The maximum atomic spin moments of 12 crystals that contain zirconium appear in the table that follows. They come from calculations with SCAN, carried out in VASP. All geometries were taken from earlier relaxations with PBEsol. The mean atomic mass is simply worked out from the formula, and so stands apart from the calculated values.

```
crystal          structure  mean atomic mass (u)  max. spin moment of an atom (μB)
ZrVSe4                  Pc                  76.3                               1.6
SrZrFe4Ge4            C2/m                  69.3                               2.4
ZrFe2          cubic Laves                  67.6                               2.2
ZrHfCo2Ni2Si4         C222                  61.7                               1.0
ZrHfCrN3              P3m1                  60.6                               2.3
ZrMn6Al3As3          P-6m2                  55.9                               2.4
Zr2HfTiS8             Pmm2                  55.4                               0.1
Zr2TaRuO8             Imm2                  49.4                               0.8
BaZrFe2O6               R3                  43.6                               4.0
ZrMnO3                 R-3                  38.8                               4.5
SrCaZrMnO6            Pmmm                  37.0                               2.7
Ca2ZrRuO6            Fm-3m                  36.8                               0.0
```

Looking down the maximum atomic spin moment column, the values run from 0.0 μB for Ca2ZrRuO6 up to 4.5 μB for ZrMnO3. Setting the mean atomic mass against the maximum atomic spin moment, we find no consistent pattern in these crystals.

These calculations say nothing about whether each crystal can be made, and a number of them exist only on paper.